Overview of defect formation energy, outward shift of the neighbours and maximum shift of a host atom in point defects in crystals that contain oxygen

For 11 point defects in crystals that contain oxygen, the table gives the defect formation energy, outward shift of the neighbours and maximum shift of a host atom calculated with SevenNet-l3i5 in SevenNet.

| crystal | crystal structure | defect | defect formation energy (eV) | mean outward shift of neighbours (Å) | max. shift of a host atom (Å) |
|---|---|---|---|---|---|
| ZnCdO2 | Pmm2 | Zn vacancy, +1% biaxial strain in the (100) plane, cell of 31 atoms | 4.81 | 0.462 | 0.49 |
| MgScGaO4 | Imma | Mg vacancy, cell of 27 atoms | 8.05 | 0.157 | 0.18 |
| RuO2 | P4_2/mnm | Ru vacancy, cell of 23 atoms | 0.19 | 0.143 | 0.20 |
| NaLiY2O4 | P2_1 | Na-on-Y antisite (site 2 of 2), cell of 32 atoms | 8.33 | 0.137 | 0.51 |
| TiSiO4 | F-43m | Ti vacancy, cell of 23 atoms | 16.65 | 0.114 | 0.73 |
| CaPd3O4 | Pm-3n | Ca vacancy, cell of 31 atoms | 6.16 | 0.114 | 0.11 |
| MgZnO2 | R-3m | Zn vacancy, cell of 31 atoms | 4.09 | 0.108 | 0.13 |
| ZrSn3O8 | Immm | O vacancy (site 3 of 3), cell of 23 atoms | 4.29 | 0.020 | 0.41 |
| IrRuO4 | P-42_1m | Ru-on-Ir antisite, cell of 24 atoms | -0.55 | -0.017 | 0.03 |
| Zr3HfO8 | I-42m | Hf-on-Zr antisite (site 1 of 2), cell of 24 atoms | -0.55 | -0.035 | 0.04 |
| TiSnPb2O6 | R3m | Ti-on-Pb antisite (site 2 of 2), cell of 30 atoms | -0.83 | -0.057 | 0.13 |

- Maximum shift of a host atom ranges from 0.03 Å for the Ru-on-Ir antisite in IrRuO4 to 0.73 Å for the Ti vacancy in TiSiO4.
- Maximum shift of a host atom and defect formation energy tend to rise together here: a higher defect formation energy mostly comes with a larger maximum shift of a host atom.
- Against the tendency, the Ca vacancy in CaPd3O4 has a higher defect formation energy than the Ru vacancy in RuO2 (6.16 eV against 0.19 eV) and still a maximum shift of a host atom that is smaller, 0.11 Å against 0.20 Å.